**Point defects in crystals that contain silicon: defect formation energy and gap between filled and empty levels**

This table covers 13 point defects in crystals that contain silicon. For each crystal it gives defect formation energy and gap between filled and empty levels. The values come from PBE calculations run in VASP.

```
crystal      crystal structure                                                                          defect  defect formation energy (eV)  gap between filled and empty levels (eV)
SiGeSn                    P3m1                            Ge vacancy (next to 3 Ge and 1 Si), cell of 35 atoms                         2.453                                     0.000
Si2Ge                     C2/m                                                H interstitial, cell of 37 atoms                         1.415                                     0.000
SiGe3                     C2/m                                               Si interstitial, cell of 33 atoms                         3.133                                     0.000
Hf4Ni4Si3Ge              P-43m                                               Ge interstitial, cell of 25 atoms                         3.344                                     0.000
SiGeSn2                    R3m                                             Si-on-Ge antisite, cell of 28 atoms                         0.243                                     0.000
Si5Ge                   Cmc2_1                                      Si vacancy (site 5 of 5), cell of 35 atoms                         3.285                                     0.000
SiGe7                     Amm2                               Si-on-Ge antisite (site 2 of 5), cell of 32 atoms                         0.088                                     0.017
Y2Si2O7                   C2/m                                                Y interstitial, cell of 34 atoms                         4.045                                     0.024
Si6GeSn                  P-42m                                             Si-on-Ge antisite, cell of 32 atoms                        -0.016                                     0.172
HfPtSi            half-Heusler                                                    Pt vacancy, cell of 23 atoms                         3.063                                     0.632
Si2N2O                  Cmc2_1                                                     N vacancy, cell of 39 atoms                         5.361                                     0.765
HfSiC2                     R3m  Hf-on-Si antisite, +2.25% biaxial strain in the (0001) plane, cell of 28 atoms                        -1.077                                     1.017
SiGeN2O                     Cm                                      O vacancy (next to 2 Si), cell of 29 atoms                         5.605                                     3.367
```

The highest defect formation energy in the table is that of the O vacancy in SiGeN2O, 5.605 eV. The lowest is that of the Hf-on-Si antisite in HfSiC2, -1.077 eV. No clear tendency links the defect formation energy to the gap between filled and empty levels in these data.

The defects are neutral. Their energies refer to atoms exchanged with the pure elements.